# Crystals of space group R3: computed band gaps

We calculated the band gaps of 8 crystals of space group R3. The method was HSE03, and the program was the unnamed code. The results are in the table. The crystal structures had been relaxed with PBE before these calculations. Unlike the other columns, the mean atomic mass was not computed. It was derived from the formula.

| crystal | mean atomic mass (u) | band gap (eV) |
|---|---|---|
| Sc2AlGaO6 | 28 | 6.0 |
| LaSc2AlO6 | 35 | 5.6 |
| LiTa2HO6 | 47 | 4.6 |
| LiNb2HO6 | 29 | 4.2 |
| AlGa2N3 | 35 | 3.5 |
| LiV2HO6 | 21 | 3.2 |
| Sc2AlN3 | 26 | 2.7 |
| AlIn2N3 | 50 | 1.4 |

No clear pattern connected mean atomic mass with band gap among these crystals. Sc2AlGaO6 had the largest band gap in the table, 6.0 eV. AlIn2N3 had the smallest, 1.4 eV. The 5 crystals that contain oxygen had a mean band gap of 4.7 eV. The others averaged 2.5 eV. The series LiV2HO6 3.2 eV, LiNb2HO6 4.2 eV, LiTa2HO6 4.6 eV replaced one element by the next in its group. Each step raised the band gap.